This table holds calculated longitudinal speed of sound and volume per atom for 16 crystals of two elements. The method was r2SCAN, and the program was the unnamed code.

```
crystal    structure  longitudinal speed of sound (km/s)  volume per atom (Å³)
PbSe       rock salt                                 3.4                 29.47
PbS        rock salt                                 3.7                 26.65
LaS        rock salt                                 5.0                 25.53
PtBi       NiAs type                                 3.3                 23.02
AuSn       NiAs type                                 3.2                 23.00
MgS      zinc blende                                 6.5                 22.69
PtSn       NiAs type                                 4.0                 20.29
WMo           P4/mmm                                 5.7                 15.77
WMo           P4/nmm                                 5.7                 15.77
WMo3           Fm-3m                                 6.1                 15.71
TaSi2           Fddd                                 6.2                 14.56
TiSi2           Fddd                                 8.7                 13.96
IrRu           P-3m1                                 5.8                 13.88
CeO2        fluorite                                 6.5                 13.40
CoSi2       fluorite                                 7.7                 12.51
ZnO         wurtzite                                 6.0                 11.81
```

Top of the range in longitudinal speed of sound: TiSi2, 8.7 km/s. Bottom: AuSn, 3.2 km/s. In most cases, where the longitudinal speed of sound is higher, the volume per atom is smaller. Compare MgS and IrRu. MgS has the higher longitudinal speed of sound, 6.5 km/s against 5.8 km/s. Its volume per atom, 22.69 Å³, is still larger than the 13.88 Å³ of IrRu. One more exception concerns TiSi2 and ZnO. The longitudinal speed of sound is 8.7 km/s for TiSi2 and 6.0 km/s for ZnO, so it is higher for TiSi2. The volume per atom is 13.96 Å³ for TiSi2 and 11.81 Å³ for ZnO. So TiSi2 has the larger volume per atom here as well. Split the table by whether the crystals contain silicon. The 3 that do have a mean longitudinal speed of sound of 7.5 km/s. The others have 5.0 km/s.